**Computed outward shift of the neighbours, defect formation energy and maximum shift of a host atom for a set of point defects in crystals that contain germanium**

The table below lists the outward shift of the neighbours, defect formation energy and maximum shift of a host atom of 18 point defects in crystals that contain germanium, all calculated with PBEsol in GPAW.

| crystal | crystal structure | defect | mean outward shift of neighbours (Å) | defect formation energy (eV) | max. shift of a host atom (Å) |
|---|---|---|---|---|---|
| SiGe5Sn2 | P3m1 | Ge-on-Si antisite, cell of 32 atoms | 0.031 | -0.127 | 0.0 |
| Si3Ge7 | R3m | Ge-on-Si antisite (site 3 of 3), cell of 30 atoms | 0.040 | -0.077 | 0.0 |
| Si5Ge3 | Cmm2 | Si-on-Ge antisite (next to 1 Ge and 3 Si), cell of 32 atoms | -0.039 | -0.052 | 0.0 |
| Si3Ge2 | Imm2 | Si-on-Ge antisite (next to 4 Ge), cell of 30 atoms | -0.040 | 0.064 | 0.0 |
| Si4Ge5Sn | Cm | Sn-on-Si antisite (site 4 of 4), cell of 30 atoms | 0.169 | 0.148 | 0.2 |
| Si4Ge3C | R3m | Ge-on-Si antisite (site 3 of 4), cell of 32 atoms | 0.044 | 0.380 | 0.1 |
| ZnGeAs2 | I-42d | As-on-Ge antisite, cell of 32 atoms | 0.071 | 0.988 | 0.1 |
| Co4Si3Ge | R3 | Co-on-Ge antisite, cell of 32 atoms | -0.026 | 1.306 | 0.1 |
| Ge3Sn | Cm | Ge vacancy (site 8 of 9), cell of 23 atoms | -0.313 | 2.016 | 0.6 |
| SiGe3 | P3m1 | Si vacancy (site 2 of 2), cell of 31 atoms | -0.222 | 2.127 | 0.6 |
| SiGe11 | P3m1 | Ge vacancy (site 4 of 11), cell of 35 atoms | -0.482 | 2.135 | 0.5 |
| Ge7Sn | P3m1 | Ge vacancy (site 4 of 7), cell of 31 atoms | -0.311 | 2.160 | 0.4 |
| CoNiGe4 | R-3m | Ge-on-Co antisite, cell of 24 atoms | 0.158 | 2.187 | 0.2 |
| Si5Ge3Sn2 | Cm | Sn vacancy (next to 4 Ge), cell of 29 atoms | -0.472 | 2.309 | 0.7 |
| Ca2Pd3Ge | R-3m | Ca-on-Ge antisite, cell of 24 atoms | 0.105 | 2.551 | 0.1 |
| Ge3N4 | P31c | N vacancy (site 3 of 4), cell of 27 atoms | -0.099 | 2.565 | 0.2 |
| SiGe | R3m | Si vacancy (next to 1 Ge and 3 Si), +2.4% biaxial strain in the (0001) plane, cell of 31 atoms | -0.547 | 2.896 | 2.1 |
| GeSn3O8 | Cmmm | O vacancy (site 2 of 3), cell of 23 atoms | -0.154 | 4.062 | 0.6 |

The O vacancy in GeSn3O8 stands out with the highest defect formation energy in the table (4.062 eV), while the lowest defect formation energy belongs to the Ge-on-Si antisite in SiGe5Sn2 (-0.127 eV). As a rule, though not without exceptions, the crystals whose maximum shift of a host atom is larger also have a higher defect formation energy. The Ge vacancy in Ge3Sn and the Ca-on-Ge antisite in Ca2Pd3Ge are an example that does not fit. Although the maximum shift of a host atom of the Ge vacancy in Ge3Sn is larger (0.6 Å, versus 0.1 Å for the Ca-on-Ge antisite in Ca2Pd3Ge), its defect formation energy is lower (2.016 eV, versus 2.551 eV). Averaged over the 11 crystals that contain silicon, the defect formation energy is 1.010 eV. For the remaining crystals the average is 2.361 eV. The defect energies in this report are for neutral defects, with atoms exchanged with the pure elements.